Below are 7 oxygen vacancies with their outward shift of the neighbours, gap between filled and empty levels and defect formation energy. I computed every value in Quantum ESPRESSO at the PBEsol level.

<table>
<tr><th>crystal</th><th>crystal structure</th><th>defect</th><th>mean outward shift of neighbours (Å)</th><th>gap between filled and empty levels (eV)</th><th>defect formation energy (eV)</th></tr>
<tr><td>SiO2</td><td>Ima2</td><td>O vacancy (site 1 of 3), cell of 35 atoms</td><td>-0.3</td><td>5.4</td><td>5.213</td></tr>
<tr><td>MgCO3</td><td>R-3c</td><td>O vacancy, cell of 39 atoms</td><td>-0.2</td><td>3.3</td><td>5.245</td></tr>
<tr><td>AlGa2InO6</td><td>Cm</td><td>O vacancy (next to 2 Ga), cell of 29 atoms</td><td>-0.2</td><td>2.4</td><td>3.989</td></tr>
<tr><td>TiGeO4</td><td>Cmmm</td><td>O vacancy (next to 2 Ge and 1 Ti), cell of 23 atoms</td><td>0.0</td><td>0.2</td><td>4.348</td></tr>
<tr><td>BaTi2PbO6</td><td>Amm2</td><td>O vacancy (site 2 of 4), cell of 29 atoms</td><td>0.1</td><td>0.1</td><td>4.977</td></tr>
<tr><td>MgTiO3</td><td>C2/m</td><td>O vacancy (3-fold site), cell of 29 atoms</td><td>0.2</td><td>0.1</td><td>6.232</td></tr>
<tr><td>BaTiO3</td><td>cubic perovskite</td><td>O vacancy, cell of 34 atoms</td><td>0.2</td><td>0.0</td><td>4.972</td></tr>
</table>

Most crystals with a larger gap between filled and empty levels come out with a smaller outward shift of the neighbours. These are neutral defects. Any atom added or removed is taken from or given to the pure element.